This table gives computed density of states near the Fermi level and substitution energy for 15 phosphorus-doped crystals that contain selenium. The calculations used r2SCAN+D3(BJ) as implemented in VASP.

\begin{tabular}{lrrrr}
\hline
crystal & crystal structure & defect & DOS within 0.4 eV of the Fermi level (states/eV per atom) & substitution energy (eV) \\
\hline
Pt4Se5S3 & P3m1 & P-doped, cell of 36 atoms & 0.142 & 0.26 \\
Pt2SnSe6 & P-3m1 & P-doped, cell of 36 atoms & 0.130 & 0.50 \\
Pt3SnSe6S2 & P3m1 & P-doped, cell of 48 atoms & 0.145 & 0.56 \\
TiPt3Se7S & Pm & P-doped, cell of 24 atoms & 0.190 & 0.62 \\
Zr3TiTe7Se & P3m1 & P-doped, cell of 36 atoms & 0.336 & 0.77 \\
AuSe & C2/m & P-doped, cell of 24 atoms & 0.199 & 0.83 \\
TiPtTe2Se2 & Pm & P-doped, cell of 24 atoms & 0.228 & 1.18 \\
VSe2 & CdI2 type & P-doped, cell of 27 atoms & 0.507 & 1.20 \\
NbMo3Se8 & P-6m2 & P-doped, cell of 36 atoms & 0.309 & 1.39 \\
TaWSeS3 & P3m1 & P-doped, cell of 36 atoms & 0.416 & 1.41 \\
PtSnSe3S & P3m1 & P-doped, cell of 24 atoms & 0.146 & 1.58 \\
GeSnSe4 & P2/m & P-doped, cell of 24 atoms & 0.358 & 1.80 \\
HfTaSe4 & P-3m1 & P-doped, cell of 24 atoms & 0.341 & 1.82 \\
NbMoSe3S & P3m1 & P-doped, cell of 24 atoms & 0.327 & 1.98 \\
TaMoSe2S2 & P-6m2 & P-doped, cell of 24 atoms & 0.397 & 2.18 \\
\hline
\end{tabular}

P-doped VSe2 has the highest density of states near the Fermi level in the table, at 0.507 states/eV per atom. P-doped Pt2SnSe6 has the lowest, at 0.130 states/eV per atom. In most cases, the crystals with a higher substitution energy also have a higher density of states near the Fermi level. P-doped PtSnSe3S and P-doped Zr3TiTe7Se run against this trend. P-doped PtSnSe3S has the higher substitution energy (1.58 eV against 0.77 eV). Yet its density of states near the Fermi level is lower (0.146 states/eV per atom against 0.336 states/eV per atom). P-doped TiPtTe2Se2 and P-doped VSe2 nearly match in substitution energy (1.18 eV against 1.20 eV). In density of states near the Fermi level they differ clearly (0.228 states/eV per atom against 0.507 states/eV per atom). The defects are neutral. Their energies refer to atoms exchanged with the pure elements.